The values in this table are change in volume per atom, density of states near the Fermi level and distance to the site's neighbours for 8 point defects in crystals that contain hafnium, calculated in the unnamed plane-wave code at the HISS level.

```
crystal	crystal structure	defect	change in volume (%)	DOS within 0.4 eV of the Fermi level (states/eV per atom)	mean distance to neighbours (Å)
HfNi2Si2	I4/mmm	As-doped, cell of 45 atoms	0.4	0.29	2.30
ZrHf2C2	R-3m	Nb-doped, cell of 35 atoms	-1.1	0.38	2.32
HfN	rock salt	12.5% Cd	1.8	0.23	2.33
HfC	rock salt	Bi-doped, cell of 32 atoms	1.2	0.13	2.38
HfB2	P6/mmm	Ta-doped, cell of 24 atoms	-1.2	0.11	2.48
Hf4Co7Ge6	Im-3m	14.3% Ni	1.1	0.39	2.51
Hf3Si2	P4/mbm	8.33% Nb	-1.5	0.43	2.71
Hf2Ge	I4/mcm	In-doped, cell of 24 atoms	2.0	0.31	2.86
```

At the top end of the change in volume per atom column sits In-doped Hf2Ge with 2.0 %. At the bottom end sits Hf3Si2 with 8.33% Nb with -1.5 %. In this table there is no clear relation between the change in volume per atom and the density of states near the Fermi level.